## Crystals of space group Pm-3m that contain selenium, calculated Young's modulus, band gap and lattice parameter a

For 11 crystals of space group Pm-3m that contain selenium, the Young's modulus, band gap and lattice parameter a were calculated with r2SCAN using VASP. The results are given below.

```
crystal   Young's modulus (GPa)  band gap (eV)  a (Å)
K8Se3S                    23.04           2.58  7.614
K8SeS3                    24.59           2.69  7.477
Pb4TeSe3                  72.04           0.52  6.281
Sn3PbSe4                  76.54           0.00  6.058
Ca3SnSe4                  81.23           0.29  5.966
Ca4Se3S                   85.58           2.60  5.883
LaY3Se4                   87.01           0.00  5.855
Ca3MgSe4                  90.94           1.80  5.845
CaMg3Se4                 103.49           2.13  5.608
Pt4Se3S                  107.84           0.00  5.198
Pt4SeS3                  110.56           0.00  5.083
```

The order by lattice parameter a is the exact reverse of the order by Young's modulus. The Young's modulus ranges from 23.04 GPa for K8Se3S to 110.56 GPa for Pt4SeS3.